Here we compare 14 crystals of space group P4/nmm in terms of their longitudinal speed of sound, elastic constant C33 and birefringence. The values were computed with PBEsol, using Quantum ESPRESSO. Unlike the other columns, the mean atomic mass is not calculated but read off from the formula.

```
crystal  longitudinal speed of sound (km/s)  mean atomic mass (u)  C33 (GPa)  birefringence, extraordinary less ordinary index
BaClF                                   4.0                 63.93       67.3                                            −0.012
SrClF                                   4.7                 47.36       77.7                                            −0.019
BaBrF                                   3.6                 78.74       55.1                                            −0.025
CaClF                                   5.6                 31.51       68.5                                            −0.032
NaLiSe                                  4.4                 36.30       55.4                                            −0.034
BaIF                                    3.2                 94.41       34.9                                            −0.049
NaLiTe                                  3.5                 52.51       41.6                                            −0.055
RbLiSe                                  3.4                 57.13       35.2                                            −0.061
CsLiSe                                  3.0                 72.94       28.4                                            −0.074
SrIF                                    2.7                 77.84       12.9                                            −0.100
CsLiTe                                  2.6                 89.15       26.9                                            −0.112
PbClF                                   3.4                 87.22       70.8                                            −0.136
CaIF                                    3.0                 61.99       14.9                                            −0.160
BaLiTeF                                 3.7                 72.72       44.0                                            −0.170
```

The elastic constant C33 and the longitudinal speed of sound broadly go together: where the elastic constant C33 is higher, the longitudinal speed of sound is usually higher as well. The tendency breaks down for PbClF and BaLiTeF: PbClF has the higher elastic constant C33 of the two (70.8 GPa against 44.0 GPa), yet its longitudinal speed of sound (3.4 km/s) is lower than that of BaLiTeF (3.7 km/s). No simple group trend appears in CaIF 3.0 km/s, SrIF 2.7 km/s, BaIF 3.2 km/s: as one element moves down its group, the longitudinal speed of sound does not change monotonically.